# Calculated bulk modulus and elastic constant C13 for a set of crystals of space group R3m that contain sulfur

The table below lists the bulk modulus and elastic constant C13 of 10 crystals of space group R3m that contain sulfur. All values were calculated with PBEsol in the unnamed plane-wave code.

| crystal | bulk modulus (GPa) | C13 (GPa) |
|---|---|---|
| NaMoSO | 101.58 | 55.6 |
| CuSiAsS | 86.57 | 44.4 |
| CuGeAsS | 78.35 | 40.1 |
| CdSnSeS | 65.95 | 51.0 |
| ZnHgSeS | 62.38 | 43.0 |
| Zn5Te2Se2S | 59.18 | 35.1 |
| Cd3HgSe3S | 53.94 | 39.1 |
| Zn2Cd3Te3S2 | 49.40 | 34.2 |
| In4CdSb4S | 43.81 | 26.1 |
| Na3TaSe3S | 7.91 | 7.1 |

Crystals with a higher bulk modulus generally have a higher elastic constant C13 as well, although the relation is not strict. A counterexample is provided by CuSiAsS and CdSnSeS. With a bulk modulus of 86.57 GPa, CuSiAsS exceeds the 65.95 GPa of CdSnSeS in this respect, yet its elastic constant C13 is lower: 44.4 GPa, as opposed to 51.0 GPa for CdSnSeS. A comparison of averages gives a mean bulk modulus of 49.87 GPa for the 5 crystals that contain selenium, against 71.94 GPa for all other entries. The highest bulk modulus in the table belongs to NaMoSO, with 101.58 GPa. The lowest bulk modulus is that of Na3TaSe3S, with 7.91 GPa.